What follows is a table of change in volume per atom, maximum gap near the Fermi level and distance to the site's neighbours for 15 point defects in crystals that contain indium, computed with PBEsol in Quantum ESPRESSO 7.5.

| crystal | crystal structure | defect | change in volume (%) | max. gap near the Fermi level (eV) | mean distance to neighbours (Å) |
|---|---|---|---|---|---|
| AlInO3 | R3c | W-doped, cell of 40 atoms | 0.2 | 2.60 | 2.101 |
| GaInO3 | R3c | Ge-doped, cell of 40 atoms | 0.8 | 1.48 | 1.950 |
| Al2GaInN4 | Pm | 25% Ge | 2.5 | 1.29 | 1.931 |
| YAl2InN4 | P3m1 | Si-doped, +3% biaxial strain in the (0001) plane, cell of 32 atoms | -0.8 | 1.09 | 1.837 |
| AlInP2 | R3m | 14.3% Sn | 2.0 | 1.07 | 2.618 |
| ScInN2 | P2/m | 25% Si | -2.8 | 1.02 | 2.164 |
| Sc2AlIn2N5 | R3m | Co-doped, cell of 40 atoms | -0.7 | 0.97 | 2.116 |
| Al2Ga3InN6 | P3m1 | Hg-doped, cell of 48 atoms | 1.5 | 0.95 | 2.200 |
| In2O3 | R-3c | 12.5% Cd | 1.0 | 0.92 | 2.267 |
| AlInCu2O4 | P2/m | Cl-doped, cell of 32 atoms | 3.1 | 0.77 | 2.558 |
| InP | zinc blende | Li-doped, cell of 32 atoms | -1.3 | 0.74 | 2.409 |
| Sc3InN4 | C2/m | Ga-doped, cell of 32 atoms | -1.6 | 0.58 | 2.203 |
| YSc2InN4 | R3m | 25% Mg, −2.4% biaxial strain in the (0001) plane | 0.1 | 0.54 | 2.275 |
| InAlN2 | P3m1 | 6.25% S | 3.6 | 0.51 | 2.440 |
| InAs | zinc blende | Se-doped, cell of 32 atoms | 0.7 | 0.36 | 2.665 |

Mostly, the crystals with a larger maximum gap near the Fermi level show a smaller distance to the site's neighbours. Not every crystal follows the trend. For AlInP2 with 14.3% Sn the maximum gap near the Fermi level is 1.07 eV, larger than the 0.58 eV of Ga-doped Sc3InN4, and still its distance to the site's neighbours (2.618 Å) is larger than that of Ga-doped Sc3InN4 (2.203 Å).

Splitting the table, the 4 crystals that contain oxygen average 1.44 eV in maximum gap near the Fermi level, and the others 0.83 eV. Take Si-doped YAl2InN4 and AlInP2 with 14.3% Sn: almost equal in maximum gap near the Fermi level, at 1.09 eV and 1.07 eV, but clearly apart in distance to the site's neighbours, at 1.837 Å and 2.618 Å.